This memo covers 13 single layers that contain selenium. Their work function and density of states near the Fermi level were calculated with SIESTA using LDA, and the results are tabulated below. The crystal structures were relaxed beforehand with PBE+D3(BJ).

```
crystal     work function (eV)  DOS within 0.2 eV of the Fermi level (states/eV per atom)
Zr2Sn2Se7S               6.089                                                        0.2
NbSn2Se6                 5.676                                                        0.2
TiSn2Se6                 5.910                                                        0.3
TaSbSe4                  5.698                                                        0.3
TiSe2                    5.682                                                        0.3
Bi3Se4                   4.884                                                        0.3
HfTaSe2S2                5.228                                                        0.4
HfTaSe4                  5.158                                                        0.4
WSeC                     4.497                                                        0.5
Hf2VSe6                  5.755                                                        0.5
TaMoSe4                  5.732                                                        0.6
NbMoSe4                  5.861                                                        0.7
Ta2Se3S                  5.866                                                        0.8
```

The largest work function belongs to Zr2Sn2Se7S (6.089 eV) and the smallest to WSeC (4.497 eV). Comparing density of states near the Fermi level with work function across the table shows no obvious pattern. Averaged over the 3 crystals that contain tin, the work function is 5.892 eV. For the others the mean is 5.436 eV.